We calculated the band gap and density of 13 crystals that contain selenium. The method was r2SCAN, and the program was the unnamed code. Unlike the other columns, the mean atomic mass follows directly from the formula.

```
crystal              mean atomic mass (u)  band gap (eV)  density (g/cm³)
Cu3Se2 (P-42_1m)                     69.7           0.00             6.68
Mg2ZnSe2S (Cmc2_1)                   50.7           3.13             3.53
BiAsSe (Pnma)                       121.0           0.00             7.30
Sb2Se3 (Pnma)                        96.1           1.16             5.45
Ga2TeSe2 (I4_1md)                    85.0           2.12             4.84
Zn5Se2S3 (Cm)                        58.1           2.24             4.64
NaLiSe2 (P-3m1)                      47.0           0.69             3.46
Nb2SeS (Pmm2)                        74.2           0.00             7.32
Ta4InTe4Se4 (F-43m)                 128.1           0.00             8.04
Ba2HfTiSe6 (Fm-3m)                   97.5           0.00             5.97
LiAlSe2 (I-42d)                      48.0           3.54             3.43
SnSe (P4_2/mmc)                      98.8           0.00             5.43
Sn4Se3S (Pmmm)                       93.0           0.00             5.81
```

- As a rule, the band gap is smaller where the density is higher. The rule does not always hold.
- Compare Ga2TeSe2 and NaLiSe2: density 4.84 g/cm³ and 3.46 g/cm³, band gap 2.12 eV and 0.69 eV. Here the crystal with the higher density has the larger band gap, against the trend.
- The density is highest for Ta4InTe4Se4 (8.04 g/cm³) and lowest for LiAlSe2 (3.43 g/cm³).